## Crystals of space group P3m1 and their Debye temperature and effective electron mass

For 6 crystals of space group P3m1 we ran AM05 calculations in SIESTA 5.4.2. The table shows the resulting Debye temperature and effective electron mass.

```
crystal  elastic Debye temperature (K)  electron mass (mₑ)
Zn2TeSe                          235.8               0.107
Zn2HgS3                          260.7               0.113
Zn6Se5S                          264.5               0.122
TiHgN2                           270.3               0.430
MgCdO2                           338.0               0.191
MgZnO2                           461.7               0.260
```

Among these crystals, MgZnO2 has the highest Debye temperature (461.7 K) and Zn2TeSe the lowest (235.8 K). On the whole, a larger effective electron mass goes with a higher Debye temperature in this table. Expect some exceptions. The tendency does not hold for TiHgN2 and MgCdO2. The effective electron mass of TiHgN2 is 0.430 mₑ and that of MgCdO2 is 0.191 mₑ, but the Debye temperature of TiHgN2 (270.3 K) is lower than that of MgCdO2 (338.0 K).